This table holds calculated values, not measured ones: the net spin moments per atom of 8 crystals that contain oxygen, obtained with r2SCAN in VASP. The geometries were fixed in advance by a relaxation with PBE+U, and these calculations used them as they were. Unlike the other columns, the mean atomic mass follows from the formula alone.

\begin{tabular}{lrrr}
\hline
crystal & structure & net moment per atom (μB) & mean atomic mass (u) \\
\hline
NaLi3V4O12 & C2 & 0.00 & 22 \\
Li2FeBO4 & Pc & 0.00 & 18 \\
LiNiIrO4 & P1 & 0.00 & 46 \\
LiCoSbO4 & Imma & 0.00 & 36 \\
Ba2CoB6O12 & R-3 & 0.14 & 28 \\
KNb2VO7 & Pmc2\_1 & 0.18 & 35 \\
Li4Ni3WO8 & R-3m & 0.38 & 32 \\
Na2MnSiO4 & Pmn2\_1 & 0.62 & 24 \\
\hline
\end{tabular}

The mean atomic mass and the net spin moment per atom do not appear to be related in any clear way here. The 5 crystals that contain lithium have a mean net spin moment per atom of 0.08 μB, the others one of 0.31 μB.